Computed data for crystals of space group P6/mmm: density and volume per atom

The table lists the calculated density and volume per atom of 6 crystals of space group P6/mmm, obtained with RPBE+D4 in VASP 6.6.1. The mean atomic mass is not computed but derived from the chemical formula.

```
crystal  mean atomic mass (u)  density (g/cm³)  volume per atom (Å³)
MgB2                     15.3              2.8                  9.20
TiB2                     23.2              4.7                  8.14
Si                       28.1              3.3                 14.02
ZrB2                     37.6              6.3                  9.91
HfB2                     66.7             11.5                  9.62
TlBi2                   207.4             11.1                 30.91
```

A larger volume per atom mostly goes with a higher mean atomic mass. One exception is Si, whose volume per atom (14.02 Å³) is larger than that of HfB2 (9.62 Å³) while its mean atomic mass (28.1 u) is lower than that of HfB2 (66.7 u).